The following values are calculated, not measured: density and maximum zone-centre phonon frequency without LO shift for 14 crystals that contain iron, obtained with EAM in LAMMPS.

```
crystal             density (g/cm³)  max. phonon at Γ, no LO shift (cm⁻¹)
Fe3Pt5 (Pm)                  17.666                                254.82
FePd3Pt4 (P-4m2)             16.711                                216.00
Fe2CoCu3Pt2 (Pmm2)           12.978                                273.95
Fe3Ni2Pt (P3m1)              11.571                                299.00
FePd3 (Pmmm)                 11.119                                230.73
Fe4Ni5Pt (P2/m)              10.441                                302.43
FeCoNiPd (Pmmm)               9.437                                268.48
Fe2CoNi3Pd2 (C2/m)            9.421                                286.20
Fe4Pd (I4/mmm)                8.993                                268.43
Fe3Co2Ni6Pd (Pm)              8.952                                299.37
FeNi7 (C2/m)                  8.826                                318.23
FeNi7 (Cmmm)                  8.825                                318.12
Fe2Ni (Cmme)                  8.270                                371.57
Fe3Co (Immm)                  8.150                                319.43
```

The maximum zone-centre phonon frequency without LO shift ranges from 216.00 cm⁻¹ for FePd3Pt4 to 371.57 cm⁻¹ for Fe2Ni. On the whole, the maximum zone-centre phonon frequency without LO shift runs against the density: where the density is higher, the maximum zone-centre phonon frequency without LO shift is usually lower. This does not hold for Fe3Ni2Pt and Fe4Pd. Although the density of Fe3Ni2Pt is higher (11.571 g/cm³ compared with 8.993 g/cm³), its maximum zone-centre phonon frequency without LO shift is higher (299.00 cm⁻¹ compared with 268.43 cm⁻¹). Of the crystals listed, 8 contain nickel. Their mean maximum zone-centre phonon frequency without LO shift is 307.93 cm⁻¹, while the others have a mean of 260.56 cm⁻¹.